# Crystals that contain hafnium compared by mean nearest-neighbour distance and minimum direct gap

This table gathers the mean nearest-neighbour distance and minimum direct gap of 13 crystals that contain hafnium, all computed at the r2SCAN level with VASP.

| crystal | mean nearest-neighbour distance (Å) | minimum direct gap (eV) |
|---|---|---|
| ZrHf3Se8 (P-42m) | 2.64 | 0.741 |
| HfSnTe2Se2 (C2) | 2.60 | 0.720 |
| ZrHfS4 (I-4m2) | 2.52 | 1.277 |
| ZrHf2SnS8 (I-42m) | 2.48 | 1.596 |
| Sr3HfPb2O9 (Cmmm) | 2.22 | 1.145 |
| Sr3HfSn2O9 (P4/mmm) | 2.20 | 3.147 |
| Sr2HfPbO6 (I4/m) | 2.18 | 2.926 |
| HfSnO4 (C2/m) | 2.05 | 3.828 |
| Hf3TiO8 (P2/m) | 2.03 | 2.795 |
| ZrHf2TiO8 (P-42m) | 1.99 | 3.886 |
| HfO2 (C2/m) | 1.98 | 5.796 |
| HfSi3C4 (P3m1) | 1.93 | 1.615 |
| HfTi3O8 (Pm) | 1.86 | 3.596 |

The spread in minimum direct gap is bounded by HfSnTe2Se2, at 0.720 eV, and HfO2, at 5.796 eV. Broadly speaking, mean nearest-neighbour distance and minimum direct gap move in opposite directions in this table. One departure from the rule concerns HfSnO4 and HfSi3C4. Although HfSnO4 has the larger mean nearest-neighbour distance (2.05 Å, compared with 1.93 Å), its minimum direct gap of 3.828 eV is larger than the 1.615 eV of HfSi3C4.